Calculations with TPSS in Quantum ESPRESSO 7.5 provide the band gaps of the 10 crystals that contain oxygen gathered in the table below. All structures had first been relaxed with PBEsol, and the present calculations were carried out on these relaxed structures. Unlike the other columns, the mean atomic mass requires no calculation of this kind, since it is fixed by the formula alone.

\begin{tabular}{lrrr}
\hline
crystal & structure & band gap (eV) & mean atomic mass (u) \\
\hline
BaCaTi2O6 & P4/mmm & 2.1 & 36.9 \\
TiO2 & fluorite & 1.4 & 26.6 \\
SrTiO3 & P4mm & 2.1 & 36.7 \\
ZrO2 & P2\_1/c & 3.8 & 41.1 \\
ReMoO6 & P4mm & 0.0 & 47.3 \\
BaO2 & I4/mmm & 2.4 & 56.4 \\
ZrO2 & fluorite & 3.6 & 41.1 \\
WO2 & P4\_2/mnm & 0.0 & 71.9 \\
AgAuO & Cmme & 0.5 & 106.9 \\
Fe2O3 & R-3c & 0.0 & 31.9 \\
\hline
\end{tabular}

In this table the mean atomic mass does not follow the band gap in any evident manner.